The elastic constant C11 and volume per atom of 19 crystals that contain germanium were computed in UPET at the PET-MAD-S 1.6+D3(BJ) level and are listed here.

```
crystal         structure  C11 (GPa)  volume per atom (Å³)
GeSeS                P3m1     128.62                21.197
ZnGeN2               R-3m     459.87                 9.374
MgGeO3                R-3     381.03                 9.615
HfSi4GeN8           F-43m     377.81                 9.224
Ru4Si3Ge               R3     276.82                13.157
Ru4Ge3C                R3     328.03                13.396
GeC           zinc blende     322.37                11.805
SiGe5N8             F-43m     430.78                 9.493
Ti2Pt2SiGe          P-4m2     275.56                16.919
Ru4SiGe3               R3     272.19                13.845
Ti2PdPtSiGe         P-4m2     256.44                16.789
ZrPtGe       half-Heusler     203.49                19.339
GaTlGe2Te2            R3m      71.28                29.611
CdGeAs2             I-42d      93.98                24.857
Si3Ge3N8             R-3m     601.98                 8.899
GeC                  P3m1     408.48                11.805
GeSnTe4               I-4      28.59                34.981
ZnGeBr6                R3      51.90                27.442
TiSi4GeN8           F-43m     433.45                 8.860
```

Crystals with a larger volume per atom mostly have a lower elastic constant C11. The tendency fails for SiGe5N8 and HfSi4GeN8. Although SiGe5N8 has the larger volume per atom, 9.493 Å³ against 9.224 Å³, its elastic constant C11 of 430.78 GPa is higher than the 377.81 GPa of HfSi4GeN8. A mean elastic constant C11 of 460.78 GPa holds for the 5 crystals that contain nitrogen. The remaining ones average 221.34 GPa. At 601.98 GPa, the elastic constant C11 of Si3Ge3N8 is the highest in the set, and at 28.59 GPa, that of GeSnTe4 is the lowest.